# Calculated volume per atom, formation energy and density of crystals that contain phosphorus

The table below gives the calculated volume per atom, formation energy and density of 11 crystals that contain phosphorus, obtained with MACE-MPA-0 in MACE. The mean atomic mass column is derived from the formula and is not a result of the runs.

```
crystal             volume per atom (Å³)  mean atomic mass (u)  formation energy (eV/atom)  density (g/cm³)
LaYRu4P4 (C2/m)                    16.47                    76                       -1.04              7.6
PbP (P4/mmm)                       26.01                   119                        0.64              7.6
EuZn2AsP (P3m1)                    20.94                    78                       -0.72              6.2
Ga3InSbAs2P (Pmm2)                 25.81                    78                       -0.28              5.0
GaIn3As2P2 (P3m1)                  26.74                    78                       -0.26              4.9
BSbAsP (R3m)                       20.42                    60                        0.19              4.8
Li4Cu4As3P (Amm2)                  15.41                    45                       -0.38              4.8
CaZn2AsP (P3m1)                    20.50                    55                       -0.68              4.5
AlGa3InBP6 (P1)                    20.00                    46                       -0.30              3.8
LiCdPO4 (I-4)                      13.82                    31                       -2.20              3.7
Al2Ga3P5 (R3m)                     20.82                    42                       -0.51              3.3
```

At the top end, GaIn3As2P2 reaches a volume per atom of 26.74 Å³, and at the bottom end LiCdPO4 has 13.82 Å³. On the whole, the volume per atom is larger where the mean atomic mass is higher.

One exception is LaYRu4P4, whose mean atomic mass of 76 u is higher than the 42 u of Al2Ga3P5, whilst its volume per atom, 16.47 Å³, is smaller than 20.82 Å³. Of the crystals listed, 3 contain indium. Their mean volume per atom is 24.18 Å³, compared with 19.30 Å³ for the rest.